This table holds calculated values of the Drude plasma energy, product of resistivity and mean free path and volume per atom for 7 crystals of four elements. All calculations used r2SCAN and were run in the unnamed plane-wave code.

```
crystal,structure,Drude plasma energy (eV),resistivity × mean free path (×10⁻¹⁶ Ω m²),volume per atom (Å³)
SrZnCuGe2,I-4m2,4.7,19.41,19.2
NbWSiC,Pmm2,4.4,14.11,13.6
TaNbRuN3,Amm2,3.3,21.35,10.9
TiIrRuGe,P4mm,3.7,12.71,14.4
ZrVW2N2,Amm2,3.7,13.11,12.7
LaRh2B2C,I4/mmm,4.4,14.65,13.0
NbVCS,R3m,3.9,11.49,12.8
```

The Drude plasma energy and the volume per atom broadly follow each other in this table: where one is higher, the other is mostly larger. An example that does not fit is LaRh2B2C, whose Drude plasma energy (4.4 eV) is higher than that of TiIrRuGe (3.7 eV), although its volume per atom (13.0 Å³) is smaller than that of TiIrRuGe (14.4 Å³). For the 3 entries that contain niobium, the volume per atom averages 12.4 Å³. The remaining entries average 14.8 Å³.